## Mean nearest-neighbour distance, band gap and electron affinity of films with (0001) faces

We report mean nearest-neighbour distance, band gap and electron affinity of 15 films with (0001) faces, all computed with LDA using VASP 6.6.1.

```json
[
  {"crystal": "LiNbO3(0001)", "crystal structure": "–", "film": "9 Å, Li at the surface", "mean nearest-neighbour distance (Å)": 1.9043, "band gap (eV)": 4.01, "electron affinity (eV)": 3.0},
  {"crystal": "NaLiNb2O6(0001)", "crystal structure": "–", "film": "9 Å, Na at the surface", "mean nearest-neighbour distance (Å)": 1.9297, "band gap (eV)": 4.01, "electron affinity (eV)": 1.2},
  {"crystal": "Al3GaO6(0001)", "crystal structure": "–", "film": "9 Å, Ga at the surface", "mean nearest-neighbour distance (Å)": 1.8067, "band gap (eV)": 3.90, "electron affinity (eV)": 2.6},
  {"crystal": "La2O3(0001)", "crystal structure": "P-3m1", "film": "5.9 Å", "mean nearest-neighbour distance (Å)": 2.3882, "band gap (eV)": 3.88, "electron affinity (eV)": 1.9},
  {"crystal": "LaCl3(0001)", "crystal structure": "P6_3/m", "film": "10.8 Å", "mean nearest-neighbour distance (Å)": 2.7932, "band gap (eV)": 3.86, "electron affinity (eV)": 3.1},
  {"crystal": "KLiNb2O6(0001)", "crystal structure": "–", "film": "9 Å, K at the surface", "mean nearest-neighbour distance (Å)": 1.9572, "band gap (eV)": 3.23, "electron affinity (eV)": 0.5},
  {"crystal": "MgSnO3(0001)", "crystal structure": "R-3", "film": "4.6 Å", "mean nearest-neighbour distance (Å)": 1.9215, "band gap (eV)": 3.23, "electron affinity (eV)": 2.6},
  {"crystal": "Gd2O3(0001)", "crystal structure": "P-3m1", "film": "17.3 Å", "mean nearest-neighbour distance (Å)": 2.2809, "band gap (eV)": 2.76, "electron affinity (eV)": 3.3},
  {"crystal": "GeO2(0001)", "crystal structure": "P3_221", "film": "5.6 Å", "mean nearest-neighbour distance (Å)": 1.6936, "band gap (eV)": 2.08, "electron affinity (eV)": 6.2},
  {"crystal": "GaInO3(0001)", "crystal structure": "R-3", "film": "14.0 Å", "mean nearest-neighbour distance (Å)": 1.9693, "band gap (eV)": 1.83, "electron affinity (eV)": 4.6},
  {"crystal": "Si3N4(0001)", "crystal structure": "P6_3/m", "film": "7.2 Å", "mean nearest-neighbour distance (Å)": 1.6731, "band gap (eV)": 1.82, "electron affinity (eV)": 4.2},
  {"crystal": "MgCd2Sn3O9(0001)", "crystal structure": "–", "film": "15 Å, Mg at the surface", "mean nearest-neighbour distance (Å)": 2.0375, "band gap (eV)": 1.69, "electron affinity (eV)": 4.7},
  {"crystal": "Si15Sb2N18(0001)", "crystal structure": "–", "film": "7 Å, Sb at the surface", "mean nearest-neighbour distance (Å)": 1.7856, "band gap (eV)": 1.49, "electron affinity (eV)": 3.9},
  {"crystal": "Si3F(0001)", "crystal structure": "–", "film": "10 Å, H-capped, F at the surface", "mean nearest-neighbour distance (Å)": 1.9746, "band gap (eV)": 0.54, "electron affinity (eV)": 6.1},
  {"crystal": "Te(0001)", "crystal structure": "P3_121", "film": "11.9 Å", "mean nearest-neighbour distance (Å)": 3.0386, "band gap (eV)": 0.17, "electron affinity (eV)": 5.2}
]
```

A mean band gap of 1.28 eV holds for the 3 crystals that contain silicon, compared with 2.89 eV for the others. A larger band gap tends to go with a smaller electron affinity. Compared with KLiNb2O6(0001), LiNbO3(0001) has a larger band gap, 4.01 eV against 3.23 eV, but a larger electron affinity, 3.0 eV against 0.5 eV.